**Films that contain arsenic: ionisation energy and surface energy**

For 12 films that contain arsenic, the ionisation energy and surface energy were calculated with PBE using Quantum ESPRESSO 7.5, and the results are given below.

| crystal | crystal structure | film | ionisation energy (eV) | surface energy (J/m²) |
|---|---|---|---|---|
| Hf3As2S3(10-10) | P-62m | 6.2 Å | 3.611 | 1.520 |
| Al2Ga3AsP4(11-20) | R3m | 5.9 Å | 5.470 | 0.807 |
| Ga3AsP2(11-20) | P3m1 | 5.9 Å | 5.274 | 0.707 |
| AlInAsP(11-20) | R3m | 6.2 Å | 5.263 | 0.596 |
| In2AsP(110) | I-42d | 6.4 Å | 5.054 | 0.548 |
| AlIn4As3P2(11-20) | R3m | 6.4 Å | 5.135 | 0.526 |
| Ga4SbAs2P(010) | Cm | 8.2 Å | 4.923 | 0.509 |
| GaIn4As3P2(100) | Imm2 | 8.5 Å | 4.981 | 0.504 |
| Al2SbAs(11-20) | R3m | 4.2 Å | 5.365 | 0.460 |
| GaIn2AsP2(010) | Imm2 | 4.2 Å | 5.037 | 0.445 |
| GaIn2As3(11-20) | P3m1 | 8.6 Å | 4.926 | 0.427 |
| AlGaSbAs(010) | Cm | 4.2 Å | 5.352 | 0.410 |

From these values, no systematic dependence of the surface energy on the ionisation energy can be identified. When the table is divided into the 5 crystals that contain aluminium and the rest, mean values of the ionisation energy of 5.317 eV and 4.829 eV are found.